Using PBE in FLEUR, we calculated the band gaps of 18 crystals that contain magnesium, and the results are listed below. Mean atomic mass needs no calculation of the crystal. It is fixed by the formula. Not every crystal here is necessarily makeable, and these calculations cannot settle that. Some exist only on paper.

```
crystal         structure  band gap (eV)  mean atomic mass (u)
MgCd2Ag4Sn           R-3m           0.00                  99.9
MgScTlAg            F-43m           0.00                  95.4
Ca2Mg4Bi3As            Cm           0.46                  87.9
MgZnTe2            P4/mmm           0.00                  86.2
MgScAg2            P4/mmm           0.00                  71.3
MgCuSn       half-Heusler           0.00                  68.9
Sr2MgBiO6           Fm-3m           0.00                  50.5
Mg3Sn            P6_3/mmc           0.00                  47.9
Mg2ZnCd3O6           C2/m           0.64                  45.6
Mg2Mn6CN           P4/mmm           0.00                  40.4
Mg2SeS             P4/mmm           2.13                  39.9
MgCdGe2O6              R3           2.31                  37.8
Mg3Cd2O5             R-3m           1.68                  37.8
MgZrN2               R-3m           1.07                  35.9
CaMg2AsN             C2/m           0.65                  35.5
Mg2ZnO3              C2/m           2.68                  27.0
MgSiN2                R3m           1.50                  20.1
MgH2               rutile           3.72                   8.8
```

Crystals with a higher mean atomic mass tend to have a smaller band gap, though there are exceptions. Exceptions exist. Take Ca2Mg4Bi3As: its mean atomic mass, 87.9 u, is higher than that of Mg3Sn, 47.9 u. Yet its band gap, 0.46 eV, is larger than that of Mg3Sn, 0.00 eV. Mg2SeS also breaks the pattern relative to CaMg2AsN. With 39.9 u, its mean atomic mass is higher than the 35.5 u of CaMg2AsN, while its band gap is larger, at 2.13 eV compared with 0.65 eV.